### Table of Young's modulus, Poisson's ratio and basal-plane Drude plasma energy for crystals of space group P3m1

This table covers 7 crystals of space group P3m1. Its columns give the Young's modulus, Poisson's ratio and basal-plane Drude plasma energy. The numbers come from PBEsol calculations run in VASP.

```
crystal	Young's modulus (GPa)	Poisson's ratio	basal-plane Drude plasma energy (eV)
Ta2WCN2	626.50	0.2204	1.8
Ta2VMoC2	341.27	0.2835	4.0
TaWGe	175.00	0.3384	4.5
Ta3MoN2	305.81	0.3225	5.4
In3NiAg	91.98	0.3220	5.7
CoNiPt	300.07	0.2979	7.2
InAuPdSn	65.55	0.3965	7.8
```

Which crystal has the highest basal-plane Drude plasma energy? The answer is InAuPdSn, with 7.8 eV. The lowest basal-plane Drude plasma energy is found for Ta2WCN2, with 1.8 eV. There is a tendency in the table. Crystals with a higher Young's modulus generally show a lower basal-plane Drude plasma energy. It holds for most crystals, but not necessarily for all. Here is one exception. The Young's modulus of Ta3MoN2 is 305.81 GPa, and that of TaWGe is 175.00 GPa. So Ta3MoN2 has the higher Young's modulus. But the basal-plane Drude plasma energy of Ta3MoN2 is higher: 5.4 eV, compared with 4.5 eV for TaWGe.